### Films that contain cadmium: electron affinity and band gap

The values in the table come from PBE calculations in GPAW and give the electron affinity and band gap of 9 films that contain cadmium. We use crystal structures that were relaxed beforehand with LDA.

```
crystal             crystal structure    film  electron affinity (eV)  band gap (eV)
ZnCdSb3I(010)                      Cc  10.0 Å                    4.21            0.4
CdO(110)                  zinc blende   3.5 Å                    4.69            1.0
ZnCd2Te2Se(010)                  Imm2  10.9 Å                    3.85            1.2
CdTe(10-10)                  wurtzite  11.8 Å                    3.84            1.3
CdHgSeS(11-20)                   P3m1   8.4 Å                    4.33            1.3
Mg2CdHg2Te3S2(010)                 Cm   8.7 Å                    3.88            1.7
Cd2SeS(100)                    Pmn2_1   8.3 Å                    4.10            1.8
Mg2ZnCdO4(11-20)                 P3m1   4.9 Å                    3.71            1.9
MgCdTe2(11-20)                   P3m1   9.1 Å                    3.43            2.2
```

In most cases, a crystal with a larger electron affinity has a smaller band gap. Cd2SeS(100) and CdTe(10-10) go against this tendency: Cd2SeS(100) has the larger electron affinity (4.10 eV against 3.84 eV), yet its band gap is larger (1.8 eV against 1.3 eV).